**Results for antimony-doped crystals: distance to the site's neighbours, density of states near the Fermi level and substitution energy**

For 7 antimony-doped crystals, the distance to the site's neighbours, density of states near the Fermi level and substitution energy were calculated with PBE+D3(BJ), using VASP. The values are collected below.

```
crystal    crystal structure                      defect  mean distance to neighbours (Å)  DOS within 0.4 eV of the Fermi level (states/eV per atom)  substitution energy (eV)
AuSe                    C2/m  Sb-doped, cell of 36 atoms                           2.6817                                                      0.241                     0.206
TiSnSe2S2               P2/m  Sb-doped, cell of 24 atoms                           2.6526                                                      0.296                     0.372
TaSn2Se6               P-3m1  Sb-doped, cell of 36 atoms                           2.7386                                                      0.299                     0.742
Pt3TeSe5                P3m1  Sb-doped, cell of 36 atoms                           2.6733                                                      0.312                     0.052
ZrHfTe3Se               P3m1  Sb-doped, cell of 36 atoms                           2.8717                                                      0.330                     1.318
TiMoSeS3                P3m1  Sb-doped, cell of 24 atoms                           2.9249                                                      0.354                     2.070
TiTe2              CdI2 type  Sb-doped, cell of 27 atoms                           2.7847                                                      0.505                     0.963
```

Crystals with a higher substitution energy mostly have a larger distance to the site's neighbours as well, though not in every case. Sb-doped TiSnSe2S2 and Sb-doped AuSe go the other way. Although the substitution energy of Sb-doped TiSnSe2S2 is higher (0.372 eV versus 0.206 eV), its distance to the site's neighbours of 2.6526 Å is smaller than the 2.6817 Å found for Sb-doped AuSe. No crystal here has a substitution energy above that of Sb-doped TiMoSeS3, which is 2.070 eV, and none has one below that of Sb-doped Pt3TeSe5, which is 0.052 eV.

Defect energies are given for neutral defects, with atoms exchanged with the pure elements.